### Formation energy and minimum direct gap of crystals of space group R-3m

For 13 crystals of space group R-3m, formation energy and minimum direct gap were computed at the rSCAN level with VASP, as listed below.

```
crystal   formation energy (eV/atom)  minimum direct gap (eV)
ZrGeO4                       -2.4220                      2.5
MgZnO2                       -2.3149                      3.7
K2MgC2O6                     -2.0980                      4.8
Ba2AsCl                      -1.9787                      1.4
Ba2SbCl                      -1.8718                      1.2
RbBiS2                       -0.8971                      2.1
RbBiTe2                      -0.7089                      1.5
Pb2SeS                       -0.6855                      0.6
NaSbTe2                      -0.5302                      1.3
LiSbTe2                      -0.4973                      1.0
HgPbS2                       -0.3509                      1.1
TlSbTe2                      -0.2497                      0.3
SiGe                          0.0168                      1.2
```

The formation energy is highest for SiGe at 0.0168 eV/atom and lowest for ZrGeO4 at -2.4220 eV/atom. Crystals with a larger minimum direct gap mostly have a lower formation energy. SiGe and Pb2SeS go against this: SiGe has the larger minimum direct gap (1.2 eV against 0.6 eV), yet its formation energy is higher, 0.0168 eV/atom against -0.6855 eV/atom.